Band gaps of crystals of space group I4_1md

For this exercise I calculated the band gaps of 9 crystals of space group I4_1md with vdW-DF2, running SIESTA 5.4.2, and collected the results in the table below. All calculations start from structures relaxed with another method, PBEsol. The mean atomic mass in the table is not a result of the calculations. It follows from the formula alone.

| crystal | mean atomic mass (u) | band gap (eV) |
|---|---|---|
| TiSiO4 | 23.3 | 1.56 |
| LaAlSi | 64.7 | 0.00 |
| LaAlGe | 79.5 | 0.00 |
| Sb2TeS2 | 87.0 | 1.08 |
| SiGeO4 | 27.5 | 2.87 |
| SnSiO4 | 35.1 | 2.37 |
| LaAlPb | 124.4 | 0.00 |
| Ga2TeS2 | 66.2 | 1.95 |
| ZrSiO4 | 30.6 | 2.93 |

As a rule, where the mean atomic mass is higher, the band gap is smaller. Among the exceptions I count Sb2TeS2 and LaAlSi. Here the crystal with the higher mean atomic mass, Sb2TeS2 (87.0 u against 64.7 u), has the larger band gap (1.08 eV against 0.00 eV). Averaged over the 3 crystals that contain lanthanum, the band gap is 0.00 eV, against 2.13 eV for the rest.